### On the Poisson's ratio, maximum zone-centre phonon frequency without LO shift and lattice parameter a of crystals of the Cu3Au type that contain platinum

The table lists the Poisson's ratio, maximum zone-centre phonon frequency without LO shift and lattice parameter a of 12 crystals of the Cu3Au type that contain platinum, calculated with PET-OMat-S in UPET 0.3.1.

```
crystal,Poisson's ratio,"max. phonon at Γ, no LO shift (cm⁻¹)",a (Å)
FePt3,0.326,180.1,3.9066
Pt3Sn,0.371,166.5,4.0593
AuPt3,0.411,169.9,4.0110
Fe3Pt,0.369,264.1,3.7381
Cu3Pt,0.340,225.4,3.7172
ScPt3,0.316,220.3,4.0040
Ni3Pt,0.312,254.7,3.6454
TiPt3,0.304,168.2,3.9450
PdPt3,0.413,195.2,3.9571
Co3Pt,0.168,215.4,3.6515
NiPt3,0.350,198.1,3.8726
MnPt3,0.327,196.4,3.9228
```

The maximum zone-centre phonon frequency without LO shift ranges from 166.5 cm⁻¹ for Pt3Sn to 264.1 cm⁻¹ for Fe3Pt. Crystals with a higher maximum zone-centre phonon frequency without LO shift tend to have a smaller lattice parameter a, though not without exception. ScPt3 and FePt3 depart from this pattern. The maximum zone-centre phonon frequency without LO shift is higher for ScPt3 (220.3 cm⁻¹) than for FePt3 (180.1 cm⁻¹), yet the lattice parameter a of ScPt3, at 4.0040 Å, is larger than the 3.9066 Å found for FePt3.